# The Poisson's ratio, mean nearest-neighbour distance and bulk modulus of selected crystals of space group Cmcm, as calculated

The data set covers 7 crystals of space group Cmcm. For each of them the Poisson's ratio, mean nearest-neighbour distance and bulk modulus were calculated in VASP with PBEsol, and the results are listed in the table.

| crystal | Poisson's ratio | mean nearest-neighbour distance (Å) | bulk modulus (GPa) |
|---|---|---|---|
| Ti3Ru | 0.3333 | 2.6295 | 161.18 |
| WO3 | 0.3166 | 1.8211 | 177.51 |
| InSb | 0.3009 | 2.9938 | 46.94 |
| Rh2W | 0.2893 | 2.6673 | 319.65 |
| BaPb | 0.2858 | 3.3757 | 28.21 |
| ScCN2F | 0.2498 | 1.5618 | 74.61 |
| SrSn | 0.2410 | 3.1787 | 36.21 |

Of all entries, Rh2W has the highest bulk modulus, at 319.65 GPa, while BaPb has the lowest bulk modulus, at 28.21 GPa. Across the table, crystals with a larger mean nearest-neighbour distance tend to have a lower bulk modulus, although the trend is not strict. One departure from this trend is Rh2W: its mean nearest-neighbour distance of 2.6673 Å is larger than that of ScCN2F (1.5618 Å), yet its bulk modulus, 319.65 GPa, is higher than the 74.61 GPa of ScCN2F.